**Point defects in crystals that contain aluminium, outward shift of the neighbours and maximum shift of a host atom from calculation**

The outward shift of the neighbours and maximum shift of a host atom of 12 point defects in crystals that contain aluminium were calculated with MEAM in LAMMPS and are tabulated below.

```
crystal,crystal structure,defect,mean outward shift of neighbours (Å),max. shift of a host atom (Å)
AlN,wurtzite,"N vacancy, cell of 47 atoms",0.024,0.031
TiAlNi2,Heusler,"Al-on-Ni antisite, cell of 32 atoms",0.112,0.131
Al5Ni2,P6_3/mmc,"Al-on-Ni antisite (12-fold site), cell of 28 atoms",0.082,0.206
Al3Co2Ni,P-3m1,"Ni vacancy, cell of 35 atoms",-0.039,0.041
Al3Ni2,P-3m1,"Ni vacancy, cell of 29 atoms",-0.007,0.024
AlPt,CsCl type,"Pt vacancy, cell of 31 atoms",-0.029,0.029
MgAl2,I4/mmm,"Al-on-Mg antisite, cell of 27 atoms",-0.030,0.042
Al5Ni,P2/m,"Ni-on-Al antisite (next to 8 Al and 4 Ni), cell of 36 atoms",-0.029,0.203
AlFe,CsCl type,"Al vacancy, cell of 31 atoms",-0.012,0.052
AlFe3,Fm-3m,"Al vacancy, cell of 31 atoms",-0.089,0.089
Al3Pt2,P-3m1,"Al vacancy (11-fold site), −0.8% biaxial strain in the (0001) plane, cell of 29 atoms",-0.041,0.187
Al,P6_3/mmc,"Al vacancy (site 1 of 2), cell of 35 atoms",-0.023,0.045
```

No consistent connection between outward shift of the neighbours and maximum shift of a host atom appears in the table. The Ni vacancy in Al3Ni2 has the smallest maximum shift of a host atom (0.024 Å), and the Al-on-Ni antisite in Al5Ni2 the largest (0.206 Å).